# Films that contain phosphorus: band gap, electron affinity and ionisation energy

We ran AM05 in Quantum ESPRESSO on 6 films that contain phosphorus. What came out is the band gap, electron affinity and ionisation energy you see in the table. The structures weren't relaxed with the same method. That was done beforehand with PBE.

| crystal | crystal structure | film | band gap (eV) | electron affinity (eV) | ionisation energy (eV) |
|---|---|---|---|---|---|
| Al2GaAs2P(010) | Cm | 6.0 Å | 0.4 | 4.9 | 5.302 |
| Al5As3P2(110) | – | 10 Å, P at the surface | 0.8 | 4.6 | 5.358 |
| GaBPN(11-20) | R3m | 9.6 Å | 0.9 | 4.2 | 5.017 |
| Al6As5P(10-10) | P31m | 6.0 Å | 1.0 | 4.4 | 5.439 |
| Al2InAs2P(100) | Imm2 | 8.2 Å | 1.2 | 4.0 | 5.236 |
| AlP(10-10) | wurtzite | 6.7 Å | 1.8 | 3.9 | 5.686 |

Now compare the band gap with the electron affinity. A larger band gap mostly comes with a smaller electron affinity. The trend isn't perfect. Compare Al6As5P(10-10) with GaBPN(11-20). Band gap: 1.0 eV and 0.9 eV. Electron affinity: 4.4 eV and 4.2 eV. So Al6As5P(10-10) has the larger band gap, but its electron affinity is larger. The electron affinity runs from 3.9 eV for AlP(10-10) up to 4.9 eV for Al2GaAs2P(010).